The values in the table are computed ones: the density of states near the Fermi level and formation energy of 8 crystals that contain platinum, from vdW-DF-cx runs in SIESTA.

```
crystal            DOS within 0.2 eV of the Fermi level (states/eV per atom)  formation energy (eV/atom)
Mn2NiPt (Pmmm)                                                         0.590                       -0.08
NbPtIrMo5 (Pmm2)                                                       1.187                       -0.15
MnNiPdPt (Pmmm)                                                        0.943                       -0.19
NiPtGe2 (P2_1/m)                                                       0.378                       -0.34
PtReS4 (P2/m)                                                          0.541                       -0.43
NbPtTe2S2 (P2/m)                                                       0.553                       -0.57
PtIrSi2 (Pmc2_1)                                                       0.153                       -0.70
Lu4Ag2AuPt (R-3m)                                                      0.533                       -0.72
```

A higher density of states near the Fermi level is usually found in the crystals with a higher formation energy, although not in every case. Compare NiPtGe2 with NbPtTe2S2. Although NiPtGe2 has a higher formation energy (-0.34 eV/atom versus -0.57 eV/atom), its density of states near the Fermi level is lower (0.378 states/eV per atom versus 0.553 states/eV per atom). Mn2NiPt has the highest formation energy in the table, at -0.08 eV/atom, and Lu4Ag2AuPt has the lowest formation energy, at -0.72 eV/atom.